**Calculated minimum direct gaps of crystals that contain gallium**

The table below lists the minimum direct gaps of 11 crystals that contain gallium, as calculated with v2-sregTM in VASP. A prior relaxation with r2SCAN provided the crystal structures on which these calculations are based. The mean atomic mass listed here is derived from the formula, not computed by the workflow.

| crystal | structure | mean atomic mass (u) | minimum direct gap (eV) |
|---|---|---|---|
| AlGa3Sb4 | P-43m | 90 | 0.63 |
| Ga5SbAs4 | Imm2 | 77 | 0.48 |
| AlGaSbAs | Pmm2 | 73 | 0.59 |
| Ga3AlAs4 | P-43m | 67 | 1.23 |
| AlGaIn2N4 | P3m1 | 48 | 0.57 |
| AlGa3P4 | P-43m | 45 | 1.72 |
| YGaO3 | R3c | 41 | 4.28 |
| Y2AlGaN4 | P3m1 | 41 | 1.92 |
| GaBP2 | P3m1 | 36 | 0.69 |
| Sc2AlGaN4 | P3m1 | 30 | 2.91 |
| AlGaO3 | R3c | 29 | 4.39 |

In general, a larger minimum direct gap goes along with a lower mean atomic mass in these crystals, with some exceptions. The tendency does not hold for AlGa3Sb4 and AlGaIn2N4. Here the crystal with the larger minimum direct gap is AlGa3Sb4 (0.63 eV against 0.57 eV), but the mean atomic mass of AlGa3Sb4 (90 u) is higher than that of AlGaIn2N4 (48 u). Likewise, AlGa3P4 has a larger minimum direct gap than GaBP2 (1.72 eV against 0.69 eV), and still the mean atomic mass of AlGa3P4 is higher, with 45 u compared with 36 u. Averaged over the 3 crystals that contain antimony, the minimum direct gap is 0.57 eV. For the rest of the table the mean is 2.21 eV. Looking at the minimum direct gap column, AlGaO3 stands at the top with 4.39 eV, whereas Ga5SbAs4, at 0.48 eV, has the smallest minimum direct gap of the table.